Below are change in volume per atom and maximum gap near the Fermi level of 14 point defects in crystals that contain oxygen, all computed with LDA using VASP.

```
crystal	crystal structure	defect	change in volume (%)	max. gap near the Fermi level (eV)
SnSiO4	Pc	Sb-doped, cell of 24 atoms	3.991	2.1
Mg2ZnO3	P-3m1	Sn-doped, +1.2% biaxial strain in the (0001) plane, cell of 24 atoms	3.702	1.2
SnO2	I4_1/amd	Bi-doped, cell of 30 atoms	2.727	1.0
TiSiO4	Cmmm	Nb-doped, cell of 24 atoms	1.736	1.0
Mg2TiGeO6	R3	Ta-doped, cell of 40 atoms	1.714	3.6
GeSn3O8	Immm	Sb-doped, cell of 24 atoms	1.642	0.6
WMoO6	P4mm	Nb-doped, cell of 32 atoms	0.962	0.4
Al2O3	C2/m	Ga-doped, cell of 30 atoms	0.790	4.4
HfSiO4	I4_1/amd	Zr-doped, cell of 36 atoms	0.370	4.9
ZrSO	P2_13	25% N	0.243	2.2
MgO	P4_2/mnm	Fe-doped, cell of 32 atoms	0.062	1.3
Zr2SiGeO8	I-4	Hf-doped, cell of 24 atoms	-0.512	4.2
Ba2ZrSnO6	P4/mmm	25% In	-1.833	1.4
Ag2O	Pn-3m	H-doped, cell of 24 atoms	-6.662	0.4
```

With almost equal changes in volume per atom of 1.736 % and 1.714 %, Nb-doped TiSiO4 and Ta-doped Mg2TiGeO6 still differ clearly in maximum gap near the Fermi level: 1.0 eV against 3.6 eV. Across these crystals, the change in volume per atom says little about the maximum gap near the Fermi level.